Calculated elastic constant C11 and minimum direct gap of crystals that contain tin

The elastic constant C11 and minimum direct gap of 10 crystals that contain tin are shown below. They were computed with the unnamed code at the PBE level.

| crystal | C11 (GPa) | minimum direct gap (eV) |
|---|---|---|
| SnSiO4 (I-4) | 48.00 | 3.408 |
| Ag2SnF6 (P-31m) | 53.52 | 1.416 |
| SnPbTeS (R3m) | 65.06 | 0.294 |
| SnPb2Te2Se (P-3m1) | 74.68 | 0.438 |
| GeSn5N8 (I-4) | 114.56 | 0.273 |
| TiSnPb2O6 (P4mm) | 236.59 | 2.066 |
| SnSiO4 (P-42_1m) | 267.44 | 1.781 |
| HfCd2SnO6 (R3) | 287.20 | 1.839 |
| Sr2TiSnO6 (P4/mmm) | 290.09 | 2.325 |
| Ge3Sn3N8 (R-3m) | 352.36 | 0.251 |

In this table, the minimum direct gap and the elastic constant C11 show no clear relation.